Calculations with PBEsol in the unnamed plane-wave code gave the Debye temperature and phonon-limited resistivity at 300 K of 13 crystals that contain zirconium, which are listed in the table.

```
crystal             elastic Debye temperature (K)  resistivity from phonons at 300 K (μΩ cm)
Zr3MoN4 (P-6m2)                             566.0                                      114.1
Zr3HfN4 (I4/mmm)                            618.0                                       12.0
ZrCoGe2 (P4/nmm)                            438.7                                       21.3
Zr3HfN4 (Cmmm)                              615.4                                       13.0
ZrNb3Al2C2 (P3m1)                           574.1                                       28.5
ZrHfTi2N4 (P4/mmm)                          703.4                                       20.4
Zr2TiNiSi4 (Pm)                             354.1                                       71.6
MgZr2Ti (P4/mmm)                            325.9                                       40.6
Li5Zr2 (R-3m)                               276.0                                       78.4
Zr6C5 (C2/m)                                648.6                                       19.4
ZrTi3N2 (Amm2)                              647.3                                       27.6
La3ZrO (Pm-3m)                              245.9                                       42.1
Zr2NbCN2 (P3m1)                             704.8                                       25.4
```

The highest Debye temperature in the table belonged to Zr2NbCN2 (704.8 K), the lowest to La3ZrO (245.9 K). In most pairs of crystals, the one with the higher phonon-limited resistivity at 300 K had the lower Debye temperature. Not every pair followed it. Zr2NbCN2 had a higher phonon-limited resistivity at 300 K than Zr3HfN4 (I4/mmm) (25.4 μΩ cm against 12.0 μΩ cm), but a Debye temperature of 704.8 K, which was higher than the 618.0 K of Zr3HfN4 (I4/mmm). Likewise, Zr3MoN4 had a higher phonon-limited resistivity at 300 K than MgZr2Ti, 114.1 μΩ cm compared with 40.6 μΩ cm. Its Debye temperature, at 566.0 K, was nevertheless higher than the 325.9 K recorded for MgZr2Ti. The 6 crystals that contain nitrogen averaged 642.5 K in Debye temperature, while all other crystals averaged 409.0 K.